The table below lists 11 crystals of space group I-4 together with their bulk modulus and elastic constant C44, all of which were calculated with SevenNet-l3i5 in SevenNet 0.13.0. A calculation of this sort does not establish that a crystal can be made, and some of the crystals considered here exist only on paper.

\begin{tabular}{lrr}
\hline
crystal & bulk modulus (GPa) & C44 (GPa) \\
\hline
ZrSi4C5 & 187.06 & 118.96 \\
BaSrTiSnO6 & 150.99 & 75.13 \\
LiSiBS4 & 42.63 & 34.94 \\
SrCaMo2O8 & 65.87 & 25.36 \\
SrCaWMoO8 & 65.61 & 24.13 \\
SrCaW2O8 & 65.12 & 22.90 \\
ZnHg4Te4Se & 37.13 & 19.92 \\
AlAg2BSe4 & 57.61 & 18.74 \\
CdHg4Te4Se & 35.03 & 17.74 \\
Sc2CdTe4 & 21.03 & 10.41 \\
MgCdPb2Sb4 & 29.74 & 9.61 \\
\hline
\end{tabular}

The two ends of the table in elastic constant C44 are ZrSi4C5, with 118.96 GPa, and MgCdPb2Sb4, with 9.61 GPa, the former having the highest elastic constant C44 and the latter the lowest elastic constant C44. If we order the crystals by bulk modulus, we see that those with a higher bulk modulus mostly also have a higher elastic constant C44, though not in every case. SrCaWMoO8 and LiSiBS4 run against this tendency. SrCaWMoO8 has the higher bulk modulus (65.61 GPa against 42.63 GPa), while its elastic constant C44 of 24.13 GPa is lower than the 34.94 GPa of LiSiBS4. Averaged over the 3 crystals that contain cadmium, the elastic constant C44 comes to 12.59 GPa. The remaining crystals give a mean of 42.51 GPa.